Computed lattice parameter b, lattice parameter c and volume per atom, crystals of space group Pbcn

Scope: 6 crystals of space group Pbcn. Quantities: lattice parameter b, lattice parameter c and volume per atom. Method: r2SCAN+rVV10, run in VASP 6.6.1.

| crystal | b (Å) | c (Å) | volume per atom (Å³) |
|---|---|---|---|
| TiO2 | 5.5075 | 4.90 | 10.204 |
| HfO2 | 5.6953 | 5.19 | 12.014 |
| GeO2 | 5.3351 | 4.79 | 9.196 |
| Se2C | 7.9457 | 7.24 | 29.148 |
| Te2C | 8.3376 | 7.63 | 34.382 |
| SnO2 | 5.7256 | 5.23 | 11.775 |

Of all entries, Te2C has the largest volume per atom (34.382 Å³). The smallest belongs to GeO2 (9.196 Å³). Sorting by volume per atom shows a tendency: a larger volume per atom is usually paired with a larger lattice parameter c. The tendency does not hold for HfO2 and SnO2. Although HfO2 has the larger volume per atom, 12.014 Å³ against 11.775 Å³, its lattice parameter c of 5.19 Å is smaller than the 5.23 Å of SnO2.